This table gives calculated values of the Poisson's ratio, longitudinal speed of sound, transverse speed of sound and minimum optical phonon frequency for 17 crystals that contain antimony, obtained with r2SCAN in the unnamed code.

| crystal | structure | Poisson's ratio | longitudinal speed of sound (km/s) | transverse speed of sound (km/s) | min. optical phonon at Γ (cm⁻¹) |
|---|---|---|---|---|---|
| GaIn5SbAs5 | P3m1 | 0.288 | 4.08 | 2.223 | 26 |
| Ga4SbAsP2 | Cm | 0.231 | 5.27 | 3.117 | 58 |
| ZnCdSb4 | F222 | 0.278 | 3.17 | 1.756 | 36 |
| Ba2GaSbO6 | P4/mmm | 0.224 | 6.31 | 3.762 | 91 |
| Al4SbAs2P | P3m1 | 0.259 | 5.95 | 3.394 | 51 |
| AlGa2In3Sb6 | C222 | 0.264 | 3.97 | 2.252 | 47 |
| In4SbAs2P | P3m1 | 0.293 | 4.09 | 2.213 | 31 |
| Al5Sb4As | I-4 | 0.255 | 5.05 | 2.894 | 88 |
| Mg3Sb2 | P-3m1 | 0.318 | 4.22 | 2.183 | 78 |
| In6Sb3AsP2 | Pmm2 | 0.288 | 4.02 | 2.192 | 34 |
| Nb3Sb | Pm-3n | 0.294 | 5.72 | 3.086 | 111 |
| Gd4BiSbN4 | P4/mmm | 0.314 | 2.98 | 1.552 | 26 |
| In4Sb3P | P-43m | 0.287 | 3.81 | 2.083 | 45 |
| Al3SbAs2 | P3m1 | 0.253 | 5.54 | 3.189 | 57 |
| NaSbO3 | cubic perovskite | 0.228 | 7.96 | 4.727 | 99 |
| Al2SbAs | P-4m2 | 0.254 | 5.36 | 3.079 | 86 |
| IrSb3 | Im-3 | 0.237 | 4.68 | 2.747 | 85 |

Of the crystals in the table, 5 contain indium. Their mean minimum optical phonon frequency is 37 cm⁻¹, against 72 cm⁻¹ for the remaining crystals. As a rule, a higher longitudinal speed of sound goes with a higher minimum optical phonon frequency, though not in every case. The tendency does not hold for Al4SbAs2P and Al5Sb4As. The longitudinal speed of sound of Al4SbAs2P, 5.95 km/s, is higher than that of Al5Sb4As, 5.05 km/s, but its minimum optical phonon frequency, 51 cm⁻¹, is lower than the 88 cm⁻¹ of Al5Sb4As. Calculations of this kind do not show whether all of these crystals can be made. Some of them exist only on paper.